# Table of formation energy, mean nearest-neighbour distance and density for crystals that contain magnesium

Listed here are formation energy, mean nearest-neighbour distance and density for 19 crystals that contain magnesium. The values were obtained from calculations with MACE-MPA-0 in MACE 0.3.16. Values of mean atomic mass are taken from the formula and were not calculated.

```
crystal	structure	mean atomic mass (u)	formation energy (eV/atom)	mean nearest-neighbour distance (Å)	density (g/cm³)
LiMg7	P-6m2	22.13	-0.0072	3.141	1.64
Mg2ZnO3	I4/mmm	27.00	-2.3679	2.130	4.55
Mg4TeO7	F-43m	28.07	-2.1634	1.938	3.41
Mg4Zn3O7	R3m	28.95	-2.2330	2.135	4.87
Mg6SeS5	P3m1	32.09	-1.3898	2.483	2.23
MgHfAl2O6	I-42m	35.28	-2.9968	1.926	6.07
MgZn3O4	Pmm2	35.56	-1.8665	1.996	4.78
Mg2Ni	antifluorite	35.77	0.0411	2.672	3.03
MgZnS2	R3m	38.45	-1.1021	2.384	2.94
MgZn2SnO4	Cm	42.22	-1.6616	2.026	5.10
MgZn4CdS6	C2	49.22	-0.8802	2.382	3.79
MgCd3O4	Pmmm	53.19	-1.5184	2.276	6.95
MgSn3S4	R-3m	63.58	-0.6151	2.831	4.51
MgRh	CsCl type	63.61	-0.4749	2.714	6.86
MgCd	P4/mmm	68.36	-0.0948	3.082	5.23
MgSiSb2	R3m	73.98	0.0657	2.642	3.87
Mg2Bi	antifluorite	85.86	-0.0500	3.094	4.69
Mg2Zn3Te5	Imm2	88.28	-0.6470	2.714	4.62
MgZnPb6Se8	P2/m	122.79	-0.6024	2.974	7.44
```

The largest mean nearest-neighbour distance in the table is found for LiMg7 (3.141 Å), the smallest for MgHfAl2O6 (1.926 Å). Where the mean nearest-neighbour distance is larger, the formation energy is usually higher too. One exception is given by MgZnPb6Se8 and MgSiSb2, with values of mean nearest-neighbour distance of 2.974 Å and 2.642 Å and values of formation energy of -0.6024 eV/atom and 0.0657 eV/atom. Here the crystal with the larger mean nearest-neighbour distance, MgZnPb6Se8, has the lower formation energy.